## Longitudinal speed of sound, Poisson's ratio and Debye temperature for crystals that contain sulfur

The following table contains calculated longitudinal speed of sound, Poisson's ratio and Debye temperature for 13 crystals that contain sulfur. All calculations used PET-MAD-S 1.6 and were run in UPET.

| crystal | structure | longitudinal speed of sound (km/s) | Poisson's ratio | elastic Debye temperature (K) |
|---|---|---|---|---|
| MgCd5Se3S3 | P3m1 | 4.0 | 0.37 | 204.77 |
| MgZn5Se3S3 | P3m1 | 4.8 | 0.31 | 305.68 |
| Hg5Se4S | R3m | 2.9 | 0.38 | 139.17 |
| Zn2BeSeS2 | Imm2 | 5.6 | 0.26 | 394.58 |
| CdPbSeS | R3m | 3.6 | 0.33 | 206.04 |
| Mg3Hg2S5 | I-4m2 | 4.3 | 0.36 | 233.40 |
| Ge2Sn2Se3S | R-3m | 4.2 | 0.26 | 269.66 |
| Zn3Cd3Te4SeS | P1 | 3.6 | 0.32 | 199.34 |
| Cd4TeSe2S | Cm | 3.5 | 0.36 | 177.56 |
| GeS2 | P3_121 | 3.9 | 0.31 | 237.37 |
| Mg3Pb5SeS7 | R3m | 4.1 | 0.27 | 265.49 |
| Ti7NbS8 | P-6m2 | 7.0 | 0.23 | 551.83 |
| Hg3PbS4 | P-43m | 2.8 | 0.46 | 87.30 |

There is a broad tendency for the Debye temperature to increase with the longitudinal speed of sound: entries with a higher longitudinal speed of sound mostly show a higher Debye temperature. Mg3Hg2S5 and Mg3Pb5SeS7 provide a counterexample. The longitudinal speed of sound of Mg3Hg2S5 is higher (4.3 km/s against 4.1 km/s), but the Debye temperature of Mg3Hg2S5 is lower (233.40 K against 265.49 K). The 3 crystals that contain mercury have a mean longitudinal speed of sound of 3.3 km/s, compared with 4.4 km/s for the remainder. The longitudinal speed of sound ranges from 2.8 km/s for Hg3PbS4 to 7.0 km/s for Ti7NbS8.